Here we summarize LAK calculations in VASP 6.6.1 of the band gaps for 18 crystals of space group C2/m that contain oxygen. Before these calculations, all structures had been relaxed with PBEsol. Unlike the other columns, the mean atomic mass is taken from the formula rather than calculated.

\begin{tabular}{lrr}
\hline
crystal & band gap (eV) & mean atomic mass (u) \\
\hline
TaAlO4 & 4.8 & 45 \\
ScGaO3 & 4.8 & 33 \\
Sc4GeO8 & 4.2 & 29 \\
Zr3Hf2O10 & 4.2 & 53 \\
Ge2OF5 & 4.1 & 32 \\
Mg4ZrGeO8 & 3.6 & 28 \\
LiLa3Au2O6 & 3.2 & 76 \\
HfSn3O8 & 2.9 & 55 \\
Sn2OF5 & 2.3 & 44 \\
Hf2Ti3O10 & 2.0 & 44 \\
La2AlFeO6 & 2.0 & 46 \\
ZnSnO3 & 1.6 & 46 \\
LiCuO2 & 0.9 & 26 \\
BaBiO3 & 0.3 & 79 \\
AlFeBi2O6 & 0.0 & 60 \\
Ti3NbO8 & 0.0 & 30 \\
Ti2TaNbO8 & 0.0 & 41 \\
TiIr3O8 & 0.0 & 63 \\
\hline
\end{tabular}

Taking only the 4 crystals that contain titanium, the mean band gap is 0.5 eV. The remaining crystals average 2.8 eV. Across the table, the mean atomic mass does not follow the band gap in any obvious way.